This exercise uses calculated data for 11 crystals with the zinc-blende structure. The table gives density of states near the Fermi level and Fermi velocity, obtained with PBEsol in Quantum ESPRESSO 7.5. The mean atomic mass is not a calculated result. It follows directly from the chemical formula.

\begin{tabular}{lrrr}
\hline
crystal & mean atomic mass (u) & DOS within 0.2 eV of the Fermi level (states/eV per atom) & mean Fermi velocity (×10⁵ m/s) \\
\hline
PtS & 114 & 0.88 & 6.090 \\
CoSi & 44 & 0.49 & 5.844 \\
NbC & 52 & 0.49 & 5.399 \\
TeSe & 103 & 0.96 & 4.713 \\
CrP & 41 & 0.51 & 4.421 \\
MoN & 55 & 0.99 & 4.063 \\
ScTe & 86 & 0.88 & 3.411 \\
FeAs & 65 & 0.84 & 3.406 \\
WP & 107 & 1.41 & 3.371 \\
NbGe & 83 & 1.09 & 3.095 \\
ZrTe & 109 & 1.57 & 2.517 \\
\hline
\end{tabular}

Compare ScTe and WP. Their Fermi velocities are nearly equal, 3.411 ×10⁵ m/s and 3.371 ×10⁵ m/s. Their densities of states near the Fermi level differ clearly, 0.88 states/eV per atom against 1.41 states/eV per atom. A tendency appears when we sort by the Fermi velocity. As the Fermi velocity becomes higher, the density of states near the Fermi level mostly becomes lower. TeSe and FeAs run against this tendency. Although TeSe has the higher Fermi velocity (4.713 ×10⁵ m/s, compared with 3.406 ×10⁵ m/s for FeAs), its density of states near the Fermi level of 0.96 states/eV per atom is higher than the 0.84 states/eV per atom of FeAs. We find the same kind of exception for PtS and CrP. Here PtS has the higher Fermi velocity, 6.090 ×10⁵ m/s compared with 4.421 ×10⁵ m/s. Its density of states near the Fermi level should then follow the tendency. Instead, the density of states near the Fermi level of PtS is higher, at 0.88 states/eV per atom compared with 0.51 states/eV per atom for CrP.